The entries of the following table give the band gaps of 6 crystals of three elements, as computed with rVV10 in VASP 6.6.1. The column for the mean atomic mass requires no calculation, as its values are determined by the chemical formula alone.

```
crystal   structure  mean atomic mass (u)  band gap (eV)
Nb2S3O           Pm                  49.7            0.0
Ti3WSi4          Pm                  55.0            0.0
Si3Sn4C9       P3m1                  41.7            0.0
Pb2SeS       P4/nmm                 131.4            0.4
SnPbBr4      P4/nmm                 107.6            1.1
H12C11S         P-1                   7.3            2.5
```

No clear relation between the mean atomic mass and the band gap is apparent in this table.